**Crystals of two elements: elastic constant C12, density and elastic constant C11**

CHGNet 0.3.0+D3(BJ) calculations in the chgnet package gave the elastic constant C12, density and elastic constant C11 listed here for 6 crystals of two elements.

```
crystal  C12 (GPa)  density (g/cm³)  C11 (GPa)
CdS          49.48             4.74      80.47
AlSb         54.01             4.29      54.65
InSb         52.13             5.57      50.64
InAs         44.05             5.55      44.07
GaSb         45.08             5.62      43.92
CdTe         31.27             5.75      33.06
```

CdTe tops the table in density with 5.75 g/cm³, while AlSb is at the bottom with 4.29 g/cm³. Crystals with a higher density mostly have a lower elastic constant C11. CdS goes against this: its density is higher than that of AlSb (4.74 g/cm³ against 4.29 g/cm³), yet its elastic constant C11 is higher (80.47 GPa against 54.65 GPa). Down the group, the density goes up at some steps and down at others: AlSb 4.29 g/cm³, GaSb 5.62 g/cm³, InSb 5.57 g/cm³.